For this numerical experiment the density, formation energy and volume per atom of 16 crystals of 5 elements were calculated with r2SCAN+D3(BJ), using the unnamed code, and the results are collected in the following table.

| crystal | structure | density (g/cm³) | formation energy (eV/atom) | volume per atom (Å³) |
|---|---|---|---|---|
| Al5GaTl6Se9S3 | P31m | 5.8 | -0.506 | 26.910 |
| PTeH2C8F3 | P-1 | 2.6 | -0.265 | 13.367 |
| Al2GaTl3TeSe5 | Cm | 6.1 | -0.522 | 28.717 |
| AlGa3GeSb2Te | Cm | 5.1 | -0.217 | 27.406 |
| BaSrCa2Nb2O9 | P-3m1 | 4.5 | -3.109 | 15.521 |
| Ga6In6Sb9As2P | P1 | 5.6 | -0.232 | 29.488 |
| ZrHfSiGeO8 | I-4 | 6.9 | -3.133 | 10.025 |
| RbSrCO3F | P-6m2 | 3.6 | -2.654 | 16.397 |
| H2C9S2Br2N2 | P-1 | 2.5 | 0.075 | 14.393 |
| Ga2CuAgTe2Se2 | C2 | 5.9 | -0.397 | 25.609 |
| Sb2H2C9S2Cl2 | P-1 | 2.8 | 0.192 | 17.273 |
| Ag2C2SN2O | Pm | 4.0 | -0.013 | 16.451 |
| ZrHfSiGeO8 | Pm | 6.3 | -2.968 | 10.972 |
| CuH12C4N20F2 | P4nc | 2.1 | -0.136 | 8.934 |
| Al2Ga4Tl6Se9S3 | Cm | 6.1 | -0.463 | 26.994 |
| Al2Ga2GeSb2Te | C2 | 4.8 | -0.221 | 27.532 |

The calculated density reaches its largest value for ZrHfSiGeO8 (I-4), namely 6.9 g/cm³, and its smallest for CuH12C4N20F2, namely 2.1 g/cm³. As a rule, though not without exceptions, the crystals with a higher density are those with a lower formation energy. An exception to the trend appears when Ga6In6Sb9As2P is compared with RbSrCO3F. The density of Ga6In6Sb9As2P, 5.6 g/cm³, is higher than that of RbSrCO3F, 3.6 g/cm³, and still its formation energy is higher, -0.232 eV/atom against -2.654 eV/atom. The mean density amounts to 2.5 g/cm³ among the 4 crystals that contain hydrogen and to 5.4 g/cm³ among the remaining ones.